Calculated data: formation energy, density and mean nearest-neighbour distance of 6 crystals that contain nickel. Method: rSCAN. Program: GPAW. The mean atomic mass is not a calculated result. It follows from the formula.

| crystal | structure | formation energy (eV/atom) | density (g/cm³) | mean atomic mass (u) | mean nearest-neighbour distance (Å) |
|---|---|---|---|---|---|
| NiMoSi | half-Heusler | -0.028 | 7.009 | 60.91 | 2.414 |
| NiRh2Sn | Heusler | -0.263 | 10.925 | 95.81 | 2.664 |
| VNiSi | half-Heusler | -0.373 | 5.653 | 45.91 | 2.360 |
| Ni2SeS | P3m1 | -0.306 | 5.585 | 57.10 | 2.190 |
| NiRuSi | half-Heusler | 0.054 | 7.613 | 62.62 | 2.370 |
| TiNiGe | half-Heusler | -0.750 | 6.735 | 59.73 | 2.430 |

The largest mean nearest-neighbour distance is that of NiRh2Sn, at 2.664 Å. The smallest mean nearest-neighbour distance is that of Ni2SeS, at 2.190 Å. There is a tendency here. Crystals with a larger mean nearest-neighbour distance usually have a higher density. TiNiGe goes against this: its mean nearest-neighbour distance is larger than that of NiRuSi (2.430 Å against 2.370 Å), yet its density is lower (6.735 g/cm³ against 7.613 g/cm³).